### Point defects in crystals that contain gallium: density of states near the Fermi level and maximum shift of a host atom

This table gives the density of states near the Fermi level and maximum shift of a host atom of 12 point defects in crystals that contain gallium. The figures were calculated, using PBEsol within GPAW.

```
crystal     crystal structure                                                                   defect  DOS within 0.4 eV of the Fermi level (states/eV per atom)  max. shift of a host atom (Å)
Li3Ga2                   R-3m                                             Ga vacancy, cell of 34 atoms                                                       0.24                           2.22
NaGa4                  I4/mmm                                             Na vacancy, cell of 24 atoms                                                       0.26                           0.06
Li2GaAu                 F-43m                                      Li-on-Ga antisite, cell of 32 atoms                                                       0.30                           0.06
Ga2Cu                  P4/mmm                                             Cu vacancy, cell of 23 atoms                                                       0.29                           0.11
Ti2Ga2PtRh              P-6m2                                             Ti vacancy, cell of 35 atoms                                                       0.65                           0.18
Li4GaAu2As                R3m  Au-on-Li antisite (next to 3 As, 4 Au, 3 Ga and 4 Li), cell of 32 atoms                                                       0.24                           0.28
Ga2SbAs                  P3m1                                        Cu interstitial, cell of 37 atoms                                                       0.17                           0.11
Ga2InAu2             P6_3/mmc                                             Au vacancy, cell of 29 atoms                                                       0.36                           0.28
GaIn2Se4                    –                       Se vacancy (next to 1 Ga), sheet, cell of 27 atoms                                                       0.21                           1.38
MnGaCo2               Heusler                                             Co vacancy, cell of 31 atoms                                                       0.83                           0.12
Ga2Au            antifluorite                                         H interstitial, cell of 25 atoms                                                       0.27                           0.31
Li3Ga2Ag3               P-6m2                               Ga vacancy (site 2 of 2), cell of 23 atoms                                                       0.33                           0.12
```

The maximum shift of a host atom and the density of states near the Fermi level show no obvious connection across these crystals.